# Results for sheets that contain platinum: minimum direct gap and ionisation energy

Calculations with HSE06@PBE in GPAW yield the minimum direct gap and ionisation energy for 10 sheets that contain platinum. These values make up the table. A separate relaxation with PBE+D3(BJ) supplied the crystal structures.

| crystal | form | minimum direct gap (eV) | ionisation energy (eV) |
|---|---|---|---|
| PtO2 | turned 180°, O over O | 3.528 | 8.091 |
| PtS2 | single layer | 2.816 | 6.994 |
| PdPtCl4 | 2 layers | 2.499 | 7.386 |
| PtSe2 | single layer | 2.174 | 5.939 |
| PtSnS4 | 3 layers | 2.110 | 6.533 |
| HfPtS4 | single layer | 2.048 | 6.452 |
| Hf4PtSe2S8 | single layer | 1.780 | 6.320 |
| HfPt2Se6 | single layer | 1.601 | 5.530 |
| HfPtSe4 | single layer | 1.465 | 5.537 |
| PtTe2 | turned 180°, Te over Te | 0.870 | 4.783 |

The minimum direct gap and the ionisation energy mostly rise together in this table. Compare PtSe2 with HfPtS4. The minimum direct gap is 2.174 eV for PtSe2 and 2.048 eV for HfPtS4. The ionisation energy, however, is 5.939 eV for PtSe2 and 6.452 eV for HfPtS4, so it is lower for PtSe2. Of the crystals in the table, 4 contain selenium. Their ionisation energy averages 5.832 eV, against 6.707 eV for the others.